Crystals of space group R3c: volumes per atom

Listed here are 9 crystals of space group R3c together with their volumes per atom. The calculations used r2SCAN as implemented in the unnamed code. Mean atomic masses come straight from the formulas, not from the calculations.

| crystal | mean atomic mass (u) | volume per atom (Å³) |
|---|---|---|
| SrHgBr3 | 105.58 | 35.841 |
| Ag3PO4 | 52.32 | 13.663 |
| VAgS3 | 51.00 | 18.929 |
| YInO3 | 50.34 | 13.598 |
| Li3BiS3 | 46.57 | 19.988 |
| YGaO3 | 41.33 | 11.192 |
| TiZnO3 | 32.25 | 10.256 |
| TiMnO3 | 30.16 | 10.685 |
| GaInC3N6 | 27.69 | 12.681 |

- Crystals with a higher mean atomic mass mostly have a larger volume per atom as well.
- Ag3PO4 and Li3BiS3 go against this: Ag3PO4 has the higher mean atomic mass of the two (52.32 u against 46.57 u), yet its volume per atom is smaller, 13.663 Å³ against 19.988 Å³.
- Another case runs against the tendency. The mean atomic mass of TiZnO3 (32.25 u) is higher than that of GaInC3N6 (27.69 u), whereas the volume per atom of TiZnO3 (10.256 Å³) is smaller than the volume per atom of GaInC3N6 (12.681 Å³).